Computed mean nearest-neighbour distance, Fermi velocity and density of states near the Fermi level for crystals with the rock-salt structure

The table lists 12 crystals with the rock-salt structure with their mean nearest-neighbour distance, Fermi velocity and density of states near the Fermi level. All values were calculated with r2SCAN+D3(BJ) in GPAW 26.7.0.

| crystal | mean nearest-neighbour distance (Å) | mean Fermi velocity (×10⁵ m/s) | DOS within 0.2 eV of the Fermi level (states/eV per atom) |
|---|---|---|---|
| BiI | 3.33 | 10.828 | 0.8 |
| InTe | 3.09 | 9.956 | 0.5 |
| GaAs | 2.65 | 9.258 | 0.5 |
| AlSb | 2.85 | 8.847 | 0.5 |
| LaS | 2.93 | 7.362 | 0.5 |
| GeC | 2.16 | 7.130 | 0.4 |
| HgI | 3.22 | 6.877 | 0.6 |
| HgBr | 3.06 | 6.586 | 0.6 |
| AlP | 2.51 | 6.471 | 0.3 |
| HgCl | 2.95 | 6.133 | 0.6 |
| HgF | 2.59 | 5.980 | 0.4 |
| HgS | 2.75 | 5.123 | 0.4 |

BiI has the largest mean nearest-neighbour distance in the table, 3.33 Å. GeC has the smallest, 2.16 Å. In general, a larger mean nearest-neighbour distance goes with a higher density of states near the Fermi level. An exception to the trend: InTe has a larger mean nearest-neighbour distance than HgCl (3.09 Å against 2.95 Å), but a lower density of states near the Fermi level (0.5 states/eV per atom against 0.6 states/eV per atom).